### Crystals that contain phosphorus, with band gap, density and volume per atom

Listed: band gap, density and volume per atom of 15 crystals that contain phosphorus, computed with HSE06 in VASP 6.6.1.

| crystal | band gap (eV) | density (g/cm³) | volume per atom (Å³) |
|---|---|---|---|
| In3AuP2Te2 (P-4m2) | 0.17 | 6.10 | 29.21 |
| Ga8Sb7P (P3m1) | 0.45 | 5.41 | 27.67 |
| Ga4Sb3P (P-43m) | 0.55 | 5.28 | 26.56 |
| Ga6SbAs4P (P3m1) | 0.40 | 5.16 | 23.37 |
| Ga4As3P (P-43m) | 1.65 | 5.00 | 22.21 |
| ZnAgPO4 (I-4) | 3.53 | 4.54 | 14.01 |
| AlGaIn3P5 (C222_1) | 2.00 | 4.22 | 23.43 |
| Al3GaIn6P10 (C2) | 2.05 | 4.07 | 23.44 |
| Zn2Si2AsP3 (C2) | 1.95 | 3.75 | 19.64 |
| Al6SbAs4P (P3m1) | 1.21 | 3.63 | 23.45 |
| BeGeP2 (I-42d) | 1.64 | 3.44 | 17.32 |
| Al2GaP3 (Imm2) | 2.30 | 2.93 | 20.43 |
| Al3GaP4 (Amm2) | 2.29 | 2.79 | 20.44 |
| Li3PO4 (I-42m) | 8.00 | 2.50 | 9.60 |
| Na3P (ReO3 type) | 0.93 | 1.01 | 41.11 |

A tendency is seen: as the volume per atom rises, the band gap mostly falls. The trend is not followed by Al3GaIn6P10 and BeGeP2. The volume per atom of Al3GaIn6P10 is larger (23.44 Å³, against 17.32 Å³ for BeGeP2), while the band gap of Al3GaIn6P10, at 2.05 eV, is larger than the 1.64 eV of BeGeP2. Another exception is given by Al6SbAs4P and Ga6SbAs4P. The volume per atom of Al6SbAs4P is larger, at 23.45 Å³ against 23.37 Å³, but its band gap of 1.21 eV is larger than that of Ga6SbAs4P, which is 0.40 eV.